Crystals that contain tellurium: band gap, density and mean nearest-neighbour distance

We calculated the band gap, density and mean nearest-neighbour distance of 19 crystals that contain tellurium. The method was r2SCAN+rVV10, and the program was the unnamed code.

\begin{tabular}{lrrrr}
\hline
crystal & structure & band gap (eV) & density (g/cm³) & mean nearest-neighbour distance (Å) \\
\hline
AlCu2AgTe4 & I-42m & 0.0 & 5.886 & 2.5761 \\
SnPbTeSe2 & R3m & 0.0 & 6.957 & 2.8510 \\
Ge2Te & P2\_1/m & 0.0 & 5.445 & 2.5115 \\
Sn3TeS2 & I4/mmm & 0.0 & 5.644 & 2.8800 \\
Ta4Te5S3 & Cm & 0.0 & 8.159 & 2.5888 \\
Pb2Te5SeC & P3m1 & 0.0 & 7.310 & 2.8678 \\
Bi2Sb2Te3S3 & Pm & 0.2 & 6.359 & 2.7814 \\
SnSb2Te4 & R-3m & 0.4 & 6.348 & 3.0548 \\
Ge3SnTe2Se2 & Pm & 0.6 & 5.769 & 2.6746 \\
As4Te4SeS & P2/m & 0.7 & 5.850 & 2.7739 \\
Sr2CuTeO6 & I4/m & 0.8 & 6.188 & 2.0675 \\
Cd4HgTe5 & I-4 & 0.8 & 6.178 & 2.8208 \\
WMo3Te8 & P-6m2 & 0.9 & 8.040 & 2.7212 \\
Cd5TeSe3S & Imm2 & 0.9 & 5.519 & 2.6352 \\
WMoTe4 & C2/m & 0.9 & 8.511 & 2.7210 \\
La4Te3S3 & R3m & 1.2 & 5.097 & 3.0276 \\
Ga2Te2S & Cc & 1.3 & 4.940 & 2.4338 \\
Pb3TeO6 & Cmcm & 1.4 & 7.028 & 2.0485 \\
Zn5CdTe6 & P3m1 & 1.5 & 5.720 & 2.6491 \\
\hline
\end{tabular}

- The density of WMoTe4 is the highest in this set, at 8.511 g/cm³. At the other end, Ga2Te2S has a density of 4.940 g/cm³.
- Within this set, the band gap does not follow the density in any evident way.
- The density of Sn3TeS2 (5.644 g/cm³) is close to that of Zn5CdTe6 (5.720 g/cm³). The band gap, however, is 0.0 eV for Sn3TeS2 and 1.5 eV for Zn5CdTe6.